For 12 films with (100) faces, we calculated the surface energy and band gap with r2SCAN, using VASP, and collect the results in the following table.

```
crystal        crystal structure    film  surface energy (J/m²)  band gap (eV)
Al2PN(100)                 P-4m2  12.4 Å                  0.976          0.972
ZrPd7As2(100)             I4/mmm   6.1 Å                  1.353          0.000
Ru2SiGe(100)                P2_1   9.5 Å                  1.944          0.000
Ni2PtRu3(100)               Pmma   3.7 Å                  2.517          0.000
ZnCdTe2(100)              Pmn2_1   4.5 Å                  0.216          2.840
Ni4Pd(100)                  C2/m  10.8 Å                  2.028          0.000
Ni2Cu5(100)                 C2/m   8.2 Å                  1.968          0.000
La2InNi2(100)             P4/mbm  11.3 Å                  1.131          0.000
SrCu2Sb2(100)             P4/nmm   6.8 Å                  0.639          0.000
ThSeO(100)                P4/nmm  10.0 Å                  1.143          1.838
Sc3CoC4(100)                Immm   5.1 Å                  2.470          0.000
Ca3H2I4(100)              I4/mmm   8.9 Å                  0.147          3.749
```

Of all entries, Ni2PtRu3(100) shows the highest surface energy, at 2.517 J/m², while Ca3H2I4(100) shows the lowest surface energy, at 0.147 J/m². In most cases, a higher surface energy goes together with a smaller band gap.

The trend does not hold for ThSeO(100) and SrCu2Sb2(100). Although ThSeO(100) has the higher surface energy of the two (1.143 J/m² against 0.639 J/m²), its band gap is larger than that of SrCu2Sb2(100) (1.838 eV against 0.000 eV). La2InNi2(100) and ThSeO(100) have nearly the same surface energy (1.131 J/m² and 1.143 J/m²), but their band gap differs clearly: 0.000 eV for La2InNi2(100) and 1.838 eV for ThSeO(100).